## Ionisation energy and electron affinity computed for sheets that contain selenium

We used GPAW 26.7.0 with PBEsol to calculate the ionisation energy and electron affinity of 8 sheets that contain selenium, and the table summarizes what came out. Each structure was first relaxed with rev-vdW-DF2, and these calculations started from the result.

| crystal | form | ionisation energy (eV) | electron affinity (eV) |
|---|---|---|---|
| WMoTe2Se2 | single layer | 4.96 | 3.685 |
| GeSnSe2 | 2 layers | 4.74 | 4.133 |
| Ge2SeS | 2 layers | 4.71 | 3.590 |
| WMoTe3Se | 2 layers | 4.60 | 3.723 |
| GeSe | 2 layers | 4.59 | 3.621 |
| PbSe | 2 layers | 4.49 | 3.496 |
| Sn2SeS | single layer | 4.43 | 3.508 |
| Sn4SeS3 | single layer | 4.34 | 3.457 |

As a rule, though not in every case, the crystals with a larger electron affinity are also those with a higher ionisation energy. GeSnSe2 and WMoTe2Se2 run against this tendency. Although the electron affinity of GeSnSe2 is larger, 4.133 eV as against 3.685 eV, its ionisation energy (4.74 eV) is lower than that of WMoTe2Se2 (4.96 eV).

Across the table, the electron affinity ranges from 3.457 eV for Sn4SeS3 to 4.133 eV for GeSnSe2. For the 3 crystals that contain sulfur, the mean electron affinity comes to 3.518 eV, and for the rest it comes to 3.732 eV.